Listed are 7 crystals of space group Pmmm that contain germanium with their maximum zone-centre phonon frequency without LO shift and mean nearest-neighbour distance, all calculated with r2SCAN as implemented in the unnamed plane-wave code.

| crystal | max. phonon at Γ, no LO shift (cm⁻¹) | mean nearest-neighbour distance (Å) |
|---|---|---|
| TiTaGe2 | 221.15 | 2.776 |
| Zr2SiGe | 322.64 | 2.739 |
| ZrHfGe2O8 | 888.81 | 1.962 |
| SiGe2PbO8 | 895.22 | 1.874 |
| SiGe3O8 | 895.75 | 1.842 |
| HfSiGe2O8 | 931.84 | 1.869 |
| Si3GeO8 | 945.65 | 1.780 |

The mean nearest-neighbour distance tends to run against the maximum zone-centre phonon frequency without LO shift: a higher maximum zone-centre phonon frequency without LO shift usually comes with a smaller mean nearest-neighbour distance. The tendency does not hold for HfSiGe2O8 and SiGe3O8. With a higher maximum zone-centre phonon frequency without LO shift (931.84 cm⁻¹ against 895.75 cm⁻¹), HfSiGe2O8 still has a larger mean nearest-neighbour distance (1.869 Å against 1.842 Å). TiTaGe2 has the largest mean nearest-neighbour distance in the table (2.776 Å), and Si3GeO8 has the smallest mean nearest-neighbour distance (1.780 Å).